Crystals that contain chlorine: calculated longitudinal speed of sound, shear modulus, electronic permittivity and bulk modulus

This table holds the longitudinal speed of sound, shear modulus, electronic permittivity and bulk modulus that I calculated for 14 crystals that contain chlorine. The calculations were done with PBEsol in VASP.

| crystal | structure | longitudinal speed of sound (km/s) | shear modulus (GPa) | electronic relative permittivity | bulk modulus (GPa) |
|---|---|---|---|---|---|
| CsKSnCl6 | F-43m | 2.58 | 6.5 | 2.97 | 12.42 |
| Na4MgCdCl8 | P2/m | 4.09 | 12.5 | 2.88 | 28.45 |
| LiAg3Cl4 | Pm-3m | 3.63 | 10.2 | 4.86 | 51.78 |
| Cs2GeCl6 | Fm-3m | 2.41 | 6.3 | 3.00 | 11.64 |
| CsRbAgSbCl6 | F-43m | 3.45 | 10.3 | 4.79 | 31.04 |
| Li4H3Cl | Pm-3m | 7.86 | 30.6 | 3.76 | 35.03 |
| La2BrCl5 | Pm | 3.78 | 18.4 | 4.05 | 35.28 |
| PbCl2 | Pnma | 2.67 | 10.5 | 5.21 | 28.83 |
| RbAg3Cl4 | Pm-3m | 3.30 | 10.4 | 4.53 | 39.16 |
| Mg4AsBrCl4 | Amm2 | 4.19 | 9.9 | 3.64 | 32.11 |
| LiCuBrCl | Pm | 3.60 | 8.5 | 3.92 | 36.29 |
| Li2BrCl | P4/mmm | 4.49 | 21.1 | 3.32 | 31.80 |
| CsRbNaYCl6 | F-43m | 3.44 | 11.0 | 2.79 | 21.17 |
| Cs2SnBr3Cl3 | Fmm2 | 2.17 | 6.2 | 3.28 | 11.01 |

I find the highest longitudinal speed of sound for Li4H3Cl (7.86 km/s) and the lowest for Cs2SnBr3Cl3 (2.17 km/s). Sorting by shear modulus shows a tendency: the crystals with a higher shear modulus mostly have a higher longitudinal speed of sound. This does not hold for CsRbNaYCl6 and Mg4AsBrCl4. Although CsRbNaYCl6 has the higher shear modulus (11.0 GPa against 9.9 GPa), its longitudinal speed of sound of 3.44 km/s is lower than that of Mg4AsBrCl4, 4.19 km/s. I separated the 4 crystals that contain lithium from the rest. Their mean longitudinal speed of sound is 4.90 km/s, that of the rest 3.21 km/s.